The table below lists maximum atomic spin moment and density of states near the Fermi level for 7 point defects in crystals that contain nickel. All values were calculated with optB88-vdW in VASP 6.6.1. The geometries come from an earlier relaxation with r2SCAN. That is not the method behind the values here.

```
crystal   crystal structure                                      defect  max. spin moment of an atom (μB)  DOS within 0.4 eV of the Fermi level (states/eV per atom)
MnZnNi6              P4/mmm  Ni vacancy (site 2 of 2), cell of 31 atoms                               3.2                                                       1.20
CoNiB                  Ima2                                      25% Mn                               2.6                                                       0.90
Al2NiO4              spinel                  Zn-doped, cell of 56 atoms                               1.7                                                       0.31
Ni                      fcc                  Cr-doped, cell of 27 atoms                               1.2                                                       1.59
Ni4PdPt2                R3m                                      25% Al                               0.7                                                       1.26
Al4CoNi3             P4/mmm                  Au-doped, cell of 64 atoms                               0.5                                                       0.49
CaNi3O4               Pm-3n                Ni vacancy, cell of 31 atoms                               0.3                                                       0.46
```

For maximum atomic spin moment, the Ni vacancy in MnZnNi6 is at the top with 3.2 μB. The Ni vacancy in CaNi3O4 is at the bottom with 0.3 μB. Sorting by density of states near the Fermi level doesn't bring the maximum atomic spin moment into any clear order.